Below are 14 vanadium-doped crystals. For each one the table gives the change in volume per atom and distance to the site's neighbours, as calculated with MACE-MPA-0 in MACE.

| crystal | crystal structure | defect | change in volume (%) | mean distance to neighbours (Å) |
|---|---|---|---|---|
| HfZn2GeO6 | R3 | V-doped, cell of 40 atoms | 0.838 | 1.989 |
| Cr3Ga | Pm-3n | V-doped, cell of 32 atoms | 0.275 | 2.692 |
| TiAl5CoMo | P4/mmm | V-doped, cell of 32 atoms | 0.151 | 2.793 |
| CaTiO3 | Pnma | V-doped, cell of 40 atoms | -0.096 | 1.963 |
| Ba2ZrTiO6 | Pmm2 | V-doped, cell of 40 atoms | -0.113 | 1.980 |
| TiO2 | Cmmm | V-doped, +3% biaxial strain in the (110) plane, cell of 24 atoms | -0.153 | 1.988 |
| Nb3Sb | P4_2/mmc | V-doped, −2.4% biaxial strain in the (001) plane, cell of 32 atoms | -0.410 | 3.025 |
| MoN | P6_3/mmc | V-doped, cell of 32 atoms | -0.446 | 2.161 |
| Ti3W3C5 | Cm | V-doped, cell of 33 atoms | -0.567 | 2.097 |
| TiMoN2 | P3m1 | V-doped, cell of 32 atoms | -0.578 | 2.161 |
| ZrAl | WC type | V-doped, cell of 36 atoms | -1.253 | 2.956 |
| BeAg2SnS4 | I-4 | V-doped, cell of 32 atoms | -1.697 | 2.221 |
| TaSbO5 | Amm2 | V-doped, cell of 28 atoms | -1.881 | 1.943 |
| InGaZnO4 | R3m | V-doped, cell of 28 atoms | -2.163 | 2.100 |

At the top end of the change in volume per atom range sits V-doped HfZn2GeO6 with 0.838 %, and at the bottom end sits V-doped InGaZnO4 with -2.163 %. In this table, change in volume per atom and distance to the site's neighbours show no clear relation to each other.